Computed bulk modulus, lattice parameter c and Grüneisen parameter for crystals of space group P4/mmm that contain palladium

Using PET-OMAD-S as implemented in UPET, we computed the bulk modulus, lattice parameter c and Grüneisen parameter of 7 crystals of space group P4/mmm that contain palladium. The table below summarizes these values.

```json
[
  {"crystal": "K2PdBr4", "bulk modulus (GPa)": 12, "c (Å)": 4.3030, "Grüneisen parameter at 300 K": 1.402},
  {"crystal": "TaPd", "bulk modulus (GPa)": 194, "c (Å)": 4.0528, "Grüneisen parameter at 300 K": 2.541},
  {"crystal": "PdPt", "bulk modulus (GPa)": 238, "c (Å)": 3.8970, "Grüneisen parameter at 300 K": 2.758},
  {"crystal": "VPd", "bulk modulus (GPa)": 208, "c (Å)": 3.8732, "Grüneisen parameter at 300 K": 2.074},
  {"crystal": "PdIr", "bulk modulus (GPa)": 276, "c (Å)": 3.8668, "Grüneisen parameter at 300 K": 3.070},
  {"crystal": "PdRh", "bulk modulus (GPa)": 246, "c (Å)": 3.8143, "Grüneisen parameter at 300 K": 2.792},
  {"crystal": "Hg2Pd", "bulk modulus (GPa)": 83, "c (Å)": 2.9406, "Grüneisen parameter at 300 K": 1.693}
]
```

In general, the Grüneisen parameter is larger where the bulk modulus is higher, although the trend is not strict. Compare VPd with TaPd. The bulk modulus is higher for VPd (208 GPa against 194 GPa), but the Grüneisen parameter of VPd is smaller (2.074 against 2.541). Of all the entries, PdIr reaches the largest Grüneisen parameter, 3.070, whereas K2PdBr4 shows the smallest, 1.402.